Computed values for crystals of space group P4/mmm that contain tungsten: lattice parameter a and density of states near the Fermi level

This table gives 7 crystals of space group P4/mmm that contain tungsten and their lattice parameter a and density of states near the Fermi level. All values come from WC calculations run in GPAW.

```
crystal,a (Å),DOS within 0.2 eV of the Fermi level (states/eV per atom)
RuW,2.7738,0.972
Ti2CuW,3.1623,0.967
Ti2NiW,3.1008,0.913
TiRh2W,2.7878,0.900
Ti2InW,3.2690,0.662
Ti2AlW,3.2306,0.606
WMoGe4,3.3078,0.269
```

Most crystals with a larger lattice parameter a show a lower density of states near the Fermi level. Compare Ti2CuW and TiRh2W. The lattice parameter a is 3.1623 Å for Ti2CuW and 2.7878 Å for TiRh2W. The density of states near the Fermi level is 0.967 states/eV per atom for Ti2CuW and 0.900 states/eV per atom for TiRh2W. So Ti2CuW has the larger lattice parameter a but the higher density of states near the Fermi level.